# Single layers: maximum atomic spin moment and work function

Below are 11 single layers. The maximum atomic spin moment and work function shown for them are PBEsol results from VASP. Before these calculations, the crystal structures had been relaxed. The method for that was PBE.

```
crystal       max. spin moment of an atom (μB)  work function (eV)
FeSbSe4                                  1.732               5.103
Ta2V2Te4Se3S                             1.221               5.104
CdNiO2                                   1.207               4.733
Hf2VSe6                                  1.206               5.543
ZrHfVSe6                                 1.187               5.541
Zr2VSe6                                  1.172               5.544
TaNb2VS8                                 1.100               5.463
CdNi3O4                                  1.033               4.659
NiO                                      0.838               5.036
VWSe4                                    0.602               5.406
VMoS4                                    0.555               5.942
```

Put the maximum atomic spin moment next to the work function. No clear pattern shows up in this set. In the table, FeSbSe4 has the largest maximum atomic spin moment. That value is 1.732 μB. At the other end sits VMoS4, with 0.555 μB.